For 15 crystals of four elements, I calculated formation energy and mean nearest-neighbour distance with r2SCAN+rVV10 in the unnamed plane-wave code, and the table collects them. Mean atomic mass in the table comes from the formula, not from the calculations.

| crystal | formation energy (eV/atom) | mean nearest-neighbour distance (Å) | mean atomic mass (u) |
|---|---|---|---|
| TeH5C5N3 (P-1) | 0.0711 | 1.21 | 16.8 |
| ZrTiGe2O6 (I4mm) | -2.3922 | 1.94 | 38.0 |
| SiSn2PbO8 (Cmmm) | -1.8871 | 1.92 | 50.1 |
| AlGa2In2P5 (I-4m2) | -0.4672 | 2.42 | 55.1 |
| TiTaMo2S8 (Pmm2) | -1.1668 | 2.42 | 56.4 |
| Sr2HfSnO6 (Fm-3m) | -3.1236 | 2.20 | 56.8 |
| ZrSnPb2O6 (Fm-3m) | -2.1959 | 2.21 | 72.0 |
| GeBiSb3S7 (P3m1) | -0.3334 | 2.70 | 72.6 |
| ZrHf2Pb3O9 (P-3m1) | -2.7631 | 2.22 | 80.9 |
| InGe2SbSe5 (P3m1) | -0.3308 | 2.71 | 86.3 |
| Sc2Ge2Te4Se (Cm) | -0.8382 | 2.75 | 91.6 |
| AgPbSBr (P4/nmm) | -0.2852 | 2.68 | 106.8 |
| HfMoTe2Se2 (P3m1) | -0.7067 | 2.67 | 114.6 |
| Re2W2Te7Se (P3m1) | 0.0225 | 2.68 | 142.7 |
| Lu3ScAu4Sn4 (P-43m) | -0.8887 | 2.82 | 152.7 |

Crystals with a higher mean atomic mass mostly have a larger mean nearest-neighbour distance as well, though not in every case. Against the tendency, HfMoTe2Se2 and GeBiSb3S7 stand the other way round in mean nearest-neighbour distance: HfMoTe2Se2 has the higher mean atomic mass (114.6 u vs. 72.6 u), but a mean nearest-neighbour distance of 2.67 Å, which is smaller than 2.70 Å.